Calculated ionisation energy and electron affinity of sheets that contain selenium

Calculations with LDA in VASP 6.6.1 supply the ionisation energy and electron affinity of the 13 sheets that contain selenium shown below. Structural relaxation preceded these calculations and was carried out with r2SCAN+D3(BJ).

```
crystal            form  ionisation energy (eV)  electron affinity (eV)
Sn3TeSe8       2 layers                     5.8                    5.72
Zr3Se2S4       2 layers                     6.3                    5.54
Sn2SeS3        2 layers                     6.4                    5.51
SnSeS      single layer                     6.4                    5.48
In4Se3S        2 layers                     5.9                    4.88
GaIn2Se3       2 layers                     5.8                    4.75
As2Se3     single layer                     5.3                    4.67
Bi2Se3         2 layers                     5.5                    4.65
AgBiP2Se6      4 layers                     5.7                    4.49
GaSe           4 layers                     5.4                    4.40
MoSeS          2 layers                     5.5                    4.32
In2SeS         3 layers                     5.8                    4.28
WSeS           3 layers                     5.2                    4.11
```

The 3 crystals that contain tin have a mean ionisation energy of 6.2 eV, while the remaining crystals have a mean of 5.6 eV. Crystals with a larger electron affinity tend, on the whole, to have a higher ionisation energy as well.

The tendency does not hold for As2Se3 and In2SeS. With an electron affinity of 4.67 eV, As2Se3 lies above In2SeS at 4.28 eV, yet the ionisation energy of As2Se3 is lower, with 5.3 eV against 5.8 eV. The same irregularity appears in the comparison of Sn3TeSe8 with SnSeS. Here the electron affinity of Sn3TeSe8 (5.72 eV) is larger than that of SnSeS (5.48 eV), and yet the ionisation energy of Sn3TeSe8 is lower, 5.8 eV against 6.4 eV.